Calculated density and volume per atom for a set of crystals of two elements

The following table presents the density and volume per atom of 11 crystals of two elements, as calculated with PBE+SOC using the unnamed code. The mean atomic mass requires no calculation of the crystal, since it is fixed by the chemical formula.

| crystal | structure | density (g/cm³) | mean atomic mass (u) | volume per atom (Å³) |
|---|---|---|---|---|
| AlN | zinc blende | 3.19 | 20.49 | 10.7 |
| ZrO2 | P4_2/nmc | 5.91 | 41.07 | 11.5 |
| CuO | zinc blende | 5.71 | 39.77 | 11.6 |
| GaN | zinc blende | 5.91 | 41.87 | 11.8 |
| Cu2O | Pn-3m | 5.98 | 47.70 | 13.2 |
| ZrB | rock salt | 5.75 | 51.02 | 14.7 |
| BaB2 | P6/mmm | 5.78 | 52.98 | 15.2 |
| NbAs | rock salt | 7.59 | 83.91 | 18.4 |
| SrAl3 | Cu3Au type | 3.13 | 42.14 | 22.4 |
| LaSb | rock salt | 6.17 | 130.34 | 35.1 |
| KBr | rock salt | 2.62 | 59.50 | 37.6 |

The table shows a tendency for the mean atomic mass to increase along with the volume per atom, such that crystals with a larger volume per atom mostly have a higher mean atomic mass. SrAl3 and ZrB do not follow the tendency. The volume per atom is 22.4 Å³ for SrAl3 and 14.7 Å³ for ZrB, so larger for SrAl3, while the mean atomic mass of SrAl3 (42.14 u) is lower than that of ZrB (51.02 u). The values of the volume per atom span the interval between 10.7 Å³, found for AlN, and 37.6 Å³, found for KBr. A comparison of averages gives a mean volume per atom of 12.1 Å³ for the 3 crystals that contain oxygen, against 20.7 Å³ for all other entries.